10 crystals with the cubic Laves structure with their densities of states near the Fermi level, calculated with PW91 in FLEUR MaX-R8.1. Before these calculations, all structures were relaxed with PBEsol. The mean atomic mass is not calculated but taken from the formula.

```
crystal,DOS within 0.2 eV of the Fermi level (states/eV per atom),mean atomic mass (u)
LaPt2,0.4,176.4
HfMo2,0.5,123.5
HfFe2,0.8,96.7
V2W,0.5,95.2
ZrMo2,0.6,94.4
TaV2,1.3,94.3
ZrZn2,1.2,74.0
ZrCo2,1.2,69.7
ZrFe2,0.9,67.6
ZrMn2,1.1,67.0
```

Where density of states near the Fermi level is higher, mean atomic mass is mostly lower. An exception is TaV2: its density of states near the Fermi level is higher than that of ZrFe2 (1.3 states/eV per atom against 0.9 states/eV per atom), yet its mean atomic mass is higher (94.3 u against 67.6 u).